**Density of states near the Fermi level and work function of films with (010) faces**

The table below lists the density of states near the Fermi level and work function of 10 films with (010) faces. I calculated all values with LDA in VASP 6.6.1. The crystal structures come from an earlier relaxation with PBE.

| crystal | crystal structure | film | DOS within 0.2 eV of the Fermi level (states/eV per atom) | work function (eV) |
|---|---|---|---|---|
| PtSi(010) | Pnma | 9.1 Å | 0.37 | 5.2 |
| VPt2(010) | Immm | 7.6 Å | 1.15 | 5.1 |
| WP2(010) | Cmc2_1 | 11.2 Å | 0.40 | 5.1 |
| Ni2SiGe(010) | P2_1/m | 3.4 Å | 0.64 | 4.7 |
| WSiGe(010) | Pmmn | 16.1 Å | 0.58 | 4.7 |
| ZrSn2(010) | Fddd | 12.1 Å | 0.58 | 4.6 |
| Co2CuAuSi4(010) | – | 12 Å, Au at the surface | 0.53 | 4.6 |
| Co2CuPdSi4(010) | – | 12 Å, Pd at the surface | 0.42 | 4.6 |
| Ti2Al3Co(010) | – | 12 Å, Co at the surface | 1.00 | 4.1 |
| ScGe(010) | Cmcm | 15.2 Å | 0.57 | 3.1 |

Sorting the table by density of states near the Fermi level does not bring the work function values into any recognizable order. A mean density of states near the Fermi level of 0.51 states/eV per atom holds for the 5 crystals that contain silicon, and one of 0.74 states/eV per atom for all others. A similar density of states near the Fermi level does not guarantee a similar work function. For WSiGe(010) I get 0.58 states/eV per atom and 4.7 eV, for ScGe(010) 0.57 states/eV per atom and 3.1 eV.